For 12 crystals that contain hafnium we calculated the minimum direct gap and effective hole mass with revTPSS, running VASP, and the results are summarised below. The crystal structures had been relaxed beforehand with r2SCAN.

```
crystal            minimum direct gap (eV)  hole mass (mₑ)
LaHfNO2 (Pmma)                       1.259             0.6
HfSiC2 (P3m1)                        0.847             0.6
Sr2HfPbO6 (Fm-3m)                    2.757             1.2
Sr3HfSnO7 (I4mm)                     3.604             1.3
Sr3ZrHfO7 (I4mm)                     3.633             1.4
Sr3HfTiO7 (I4mm)                     2.230             1.4
HfSi3O8 (C2/m)                       3.580             1.5
HfSn3O8 (C2/m)                       2.131             1.5
HfSiO4 (I4_1md)                      3.444             1.7
Na2Hf3Cl8 (R3m)                      0.434             1.8
Zr3HfO8 (C2/m)                       3.765             1.9
HfTi3O8 (C2/m)                       2.052             2.4
```

Across these crystals, the effective hole mass shows no clear trend with the minimum direct gap. The largest minimum direct gap belongs to Zr3HfO8 (3.765 eV), the smallest minimum direct gap to Na2Hf3Cl8 (0.434 eV).